Table of sheets that contain selenium with their band gap, ionisation energy and electron affinity

The table lists the band gap, ionisation energy and electron affinity of 6 sheets that contain selenium, calculated with MS2 in GPAW. We use crystal structures that PBEsol relaxed beforehand.

```
crystal	band gap (eV)	ionisation energy (eV)	electron affinity (eV)
HfSeS	0.9	6.0	5.070
ZrHf3Se7S	0.6	5.8	5.117
CdSe	0.6	5.2	4.549
GeSnSe4	0.5	5.9	5.451
Hf3SnSe7S	0.4	5.9	5.482
ZrTiSe4	0.0	5.5	5.372
```

When we move to crystals whose electron affinity is larger, the band gap mostly becomes smaller. Compare HfSeS with CdSe: the electron affinity is 5.070 eV for HfSeS and 4.549 eV for CdSe, while the band gap is 0.9 eV and 0.6 eV. So the crystal with the larger electron affinity here has the larger band gap. Of all entries, Hf3SnSe7S has the largest electron affinity, at 5.482 eV, and CdSe the smallest electron affinity, at 4.549 eV.